## Crystals that contain chlorine: band gaps

What follows is a table of band gaps for 13 crystals that contain chlorine, computed with PBE in Quantum ESPRESSO 7.5. Structures came from an earlier relaxation with LDA. Keep in mind that the mean atomic mass is simply worked out from the formula.

```
crystal	structure	band gap (eV)	mean atomic mass (u)
KTlTeCl6	P4_2/mmc	2.243	65
AlCdS2Cl	P2/m	1.426	48
YClO	P4/nmm	4.892	47
Na3ClO	Pm-3m	2.345	24
Li2BiCl5	I4/m	2.255	50
Rb2TeCl6	Fm-3m	2.319	57
Rb2TeBr3Cl3	Fmm2	1.852	72
Li5AuCl6	C2/m	3.106	37
Li5AgCl6	C2/m	3.809	30
Cs2Pb2Br3Cl3	Cm	1.688	103
InCdS2Cl	P2/m	0.792	65
ScCdS2Cl	P2/m	0.922	51
Cs2Ge2Br3Cl3	Cm	0.347	76
```

For Cs2Ge2Br3Cl3 the band gap is 0.347 eV, the smallest in the set, whereas YClO reaches 4.892 eV, the largest. By and large, the band gap is smaller for crystals whose mean atomic mass is higher. An exception shows up with KTlTeCl6, whose mean atomic mass of 65 u is higher than that of AlCdS2Cl (48 u). Its band gap, 2.243 eV, is nonetheless larger than the 1.426 eV of AlCdS2Cl. Mean band gap: 1.047 eV for the 3 crystals that contain cadmium, 2.486 eV for all the others.

Band gaps calculated with PBE are usually smaller than measured ones. Whether every crystal here can be made is not something these calculations show. Some are known only on paper.